The minimum direct gap, mean nearest-neighbour distance and surface energy given below for 12 films with (100) faces come from calculations with r2SCAN in the unnamed plane-wave code.

```
crystal,crystal structure,film,minimum direct gap (eV),mean nearest-neighbour distance (Å),surface energy (J/m²)
Al2O3(100),C2/m,17.4 Å,5.469,1.7834,0.80
Cd2SeS(100),P4/nmm,8.0 Å,1.124,2.5746,0.38
Ba2HfSe4(100),I4/mmm,5.1 Å,2.107,2.7608,0.33
SrAlGaSe4(100),P4/nbm,15.3 Å,2.546,2.5185,0.26
MgAg2GeTe4(100),I-42m,6.3 Å,1.680,2.6499,0.20
KNa2AsO4(100),I-42m,11.5 Å,3.963,1.9579,0.58
GaAlN2(100),P-4m2,7.9 Å,2.601,1.8664,2.27
HfO2(100),P2_1/c,10.0 Å,4.230,2.0295,1.91
ZrTiO4(100),Pmn2_1,3.9 Å,4.709,1.8377,0.49
CuAsS(100),Pnma,16.9 Å,0.335,2.2553,0.46
ZrO2(100),P4_2/nmc,21.7 Å,4.059,2.0479,1.35
Na4MgTe2Cl2(100),I4/mmm,5.9 Å,2.844,2.7462,0.12
```

Of all the crystals listed, Ba2HfSe4(100) has the largest mean nearest-neighbour distance (2.7608 Å) and Al2O3(100) the smallest (1.7834 Å). The mean nearest-neighbour distance tends to run against the surface energy, being smaller for most crystals whose surface energy is higher. A counterexample is HfO2(100), whose surface energy (1.91 J/m²) is higher than that of ZrTiO4(100) (0.49 J/m²) but whose mean nearest-neighbour distance (2.0295 Å) is larger than the value for ZrTiO4(100) (1.8377 Å). A further case is Ba2HfSe4(100) compared with MgAg2GeTe4(100): the surface energy of Ba2HfSe4(100) is higher (0.33 J/m² against 0.20 J/m²), and still its mean nearest-neighbour distance of 2.7608 Å is larger than the 2.6499 Å found for MgAg2GeTe4(100).